We ran rSCAN calculations in VASP for 8 crystals of the NiAs type, and the table shows the resulting Fermi velocity and lattice parameter c.

```
crystal  mean Fermi velocity (×10⁵ m/s)  c (Å)
SiGe                             11.582   5.80
PdTe                              5.803   5.73
NiTe                              4.905   5.29
ZrN                               4.885   5.65
ZrC                               4.367   5.82
NiSe                              4.117   5.24
CrN                               3.750   5.10
VN                                2.442   5.27
```

The highest Fermi velocity in this set belongs to SiGe (11.582 ×10⁵ m/s). The lowest belongs to VN (2.442 ×10⁵ m/s). There is a general trend in the table for the lattice parameter c to be larger where the Fermi velocity is higher. One exception is PdTe. Its Fermi velocity is higher than that of ZrC (5.803 ×10⁵ m/s against 4.367 ×10⁵ m/s), yet its lattice parameter c is smaller (5.73 Å against 5.82 Å). Grouping the rows helps here: the crystals that contain nitrogen, 3 in all, have a mean Fermi velocity of 3.692 ×10⁵ m/s, and the others have a mean of 6.155 ×10⁵ m/s.